Results for crystals that contain oxygen: elastic constant C11, minimum direct gap, bulk modulus and refractive index

Calculations with PBEsol in Quantum ESPRESSO provided the elastic constant C11, minimum direct gap, bulk modulus and refractive index of 10 crystals that contain oxygen, which are listed in the table below.

<table>
<tr><th>crystal</th><th>C11 (GPa)</th><th>minimum direct gap (eV)</th><th>bulk modulus (GPa)</th><th>long-wavelength refractive index</th></tr>
<tr><td>LiNbO2 (P6_3/mmc)</td><td>445.93</td><td>1.667</td><td>164.86</td><td>2.9</td></tr>
<tr><td>Al3GaO6 (R-3)</td><td>429.28</td><td>4.831</td><td>188.21</td><td>1.8</td></tr>
<tr><td>KNbO3 (cubic perovskite)</td><td>421.51</td><td>2.185</td><td>192.23</td><td>2.5</td></tr>
<tr><td>TiO2 (I4_1/amd)</td><td>356.87</td><td>2.465</td><td>191.41</td><td>2.6</td></tr>
<tr><td>CaZrO3 (cubic perovskite)</td><td>353.89</td><td>3.578</td><td>166.55</td><td>2.2</td></tr>
<tr><td>SrTiO3 (cubic perovskite)</td><td>348.88</td><td>2.198</td><td>184.42</td><td>2.5</td></tr>
<tr><td>LiBO2 (I-42d)</td><td>327.36</td><td>7.304</td><td>164.75</td><td>1.7</td></tr>
<tr><td>MgGa2O4 (spinel)</td><td>235.91</td><td>3.296</td><td>176.00</td><td>1.9</td></tr>
<tr><td>Li2O (antifluorite)</td><td>209.42</td><td>5.336</td><td>83.43</td><td>1.7</td></tr>
<tr><td>TiSiO4 (F-43m)</td><td>139.88</td><td>4.360</td><td>117.00</td><td>1.6</td></tr>
</table>

The elastic constant C11 ranges from 139.88 GPa for TiSiO4 to 445.93 GPa for LiNbO2. For most pairs of crystals, the one with the higher refractive index also has the higher elastic constant C11. The trend does not hold for SrTiO3 and Al3GaO6. Although the refractive index of SrTiO3 is higher, at 2.5 compared with 1.8, its elastic constant C11 is lower: 348.88 GPa against 429.28 GPa.